A table of change in volume per atom, substitution energy and distance to the site's neighbours for point defects in crystals that contain bismuth

What this table holds is the change in volume per atom, substitution energy and distance to the site's neighbours of 10 point defects in crystals that contain bismuth. None of it is measured: every value comes from MACE-MPA-0+D3(BJ) calculations run in MACE.

```
crystal    crystal structure                      defect  change in volume (%)  substitution energy (eV)  mean distance to neighbours (Å)
Pt2Bi2O7               Fd-3m  As-doped, cell of 44 atoms                  −0.9                      0.93                           2.4204
ScGaBi2O6                 R3  Pb-doped, cell of 40 atoms                   0.2                      0.75                           2.5612
BiSbTe2S                 R3m   P-doped, cell of 35 atoms                  −0.7                      1.34                           2.8954
BiSbTe3                  R3m  Ge-doped, cell of 35 atoms                  −0.6                      0.08                           3.0753
BiSb2Te3                P3m1  Cl-doped, cell of 36 atoms                  −0.3                     −0.73                           2.9862
Bi2SO5                  Aem2  Sn-doped, cell of 32 atoms                  −2.0                      0.30                           2.4639
Ti4Bi2O11               C2/m   P-doped, cell of 34 atoms                   3.2                      6.80                           2.1483
SrBi2O6                P-31m  Cl-doped, cell of 27 atoms                   4.5                      0.06                           2.7008
BiSbTe2Se                R3m  Cl-doped, cell of 30 atoms                   0.8                     −0.67                           2.9735
BiSbTe2                 P3m1  In-doped, cell of 36 atoms                  −0.2                      0.20                           2.9322
```

If you sort by substitution energy, the distances to the site's neighbours tend to drop as you go, so a higher substitution energy mostly goes with a smaller distance to the site's neighbours. An exception is P-doped BiSbTe2S: its substitution energy is higher than that of Sn-doped Bi2SO5 (1.34 eV against 0.30 eV), yet its distance to the site's neighbours is larger (2.8954 Å against 2.4639 Å). Ge-doped BiSbTe3 comes out with the largest distance to the site's neighbours in the table, 3.0753 Å, while P-doped Ti4Bi2O11 has the smallest, 2.1483 Å. If you split the table, the 5 crystals that contain tellurium come to a mean distance to the site's neighbours of 2.9725 Å, and the rest to 2.4589 Å.

Here the defects carry no charge, and their energies assume atoms are exchanged with the pure elements.